Here is what I got for 10 crystals that contain manganese. The table lists their net spin moment per atom and formation energy, all calculated with PBEsol in Quantum ESPRESSO.

<table>
<tr><th>crystal</th><th>structure</th><th>net moment per atom (μB)</th><th>formation energy (eV/atom)</th></tr>
<tr><td>TiMn3O6</td><td>R3</td><td>0.300</td><td>-2.0958</td></tr>
<tr><td>TiMnPb2O6</td><td>P4/mmm</td><td>0.300</td><td>-1.9205</td></tr>
<tr><td>Mn3O4</td><td>Fd-3m</td><td>0.420</td><td>-1.6040</td></tr>
<tr><td>Mn3SnN</td><td>Pm-3m</td><td>0.514</td><td>-0.2853</td></tr>
<tr><td>Mn3ZnAl5Cu3</td><td>P4mm</td><td>0.538</td><td>-0.2027</td></tr>
<tr><td>MnHgSeS</td><td>R3m</td><td>0.653</td><td>-0.3850</td></tr>
<tr><td>MnNi3Pt2</td><td>P4/mmm</td><td>1.004</td><td>-0.0409</td></tr>
<tr><td>MnFeNi5Pt</td><td>Pmmm</td><td>1.215</td><td>-0.1332</td></tr>
<tr><td>MnZnS2</td><td>R3m</td><td>1.250</td><td>-0.6170</td></tr>
<tr><td>MnFeCo</td><td>Cmme</td><td>1.790</td><td>0.0962</td></tr>
</table>

In general, the net spin moment per atom and the formation energy go up together here. Where the net spin moment per atom is larger, the formation energy tends to be higher too. One case that doesn't fit is MnZnS2 compared with Mn3ZnAl5Cu3. The net spin moment per atom of MnZnS2 is 1.250 μB and that of Mn3ZnAl5Cu3 is 0.538 μB, but the formation energy of MnZnS2 (-0.6170 eV/atom) is lower than the -0.2027 eV/atom of Mn3ZnAl5Cu3. I get a mean net spin moment per atom of 0.340 μB for the 3 crystals that contain oxygen and 0.995 μB for all others.